The table below lists the longitudinal speed of sound, Poisson's ratio and Young's modulus of 8 crystals of space group Pnnm, calculated with PET-OMAD-S in UPET 0.3.1.

| crystal | longitudinal speed of sound (km/s) | Poisson's ratio | Young's modulus (GPa) |
|---|---|---|---|
| CdCl2 | 3.60 | 0.323 | 37.3 |
| W2C | 5.49 | 0.313 | 368.8 |
| RuSb2 | 4.83 | 0.242 | 178.9 |
| MgCl2 | 4.91 | 0.242 | 50.3 |
| RuP2 | 7.29 | 0.237 | 286.2 |
| OsAs2 | 5.22 | 0.227 | 262.7 |
| RuAs2 | 5.81 | 0.226 | 245.1 |
| OsS2 | 5.93 | 0.220 | 284.7 |

As the longitudinal speed of sound becomes higher, the Young's modulus mostly becomes higher too, with some exceptions. OsS2 and W2C go against this tendency. The longitudinal speed of sound is higher for OsS2 (5.93 km/s) than for W2C (5.49 km/s), whereas the Young's modulus of OsS2, 284.7 GPa, is lower than that of W2C, 368.8 GPa. The series RuP2 286.2 GPa, RuAs2 245.1 GPa, RuSb2 178.9 GPa differs in one element only, taken successively down its group. Along it, the Young's modulus falls each time. W2C has the highest Young's modulus in the table, at 368.8 GPa, whereas the lowest Young's modulus belongs to CdCl2, at 37.3 GPa.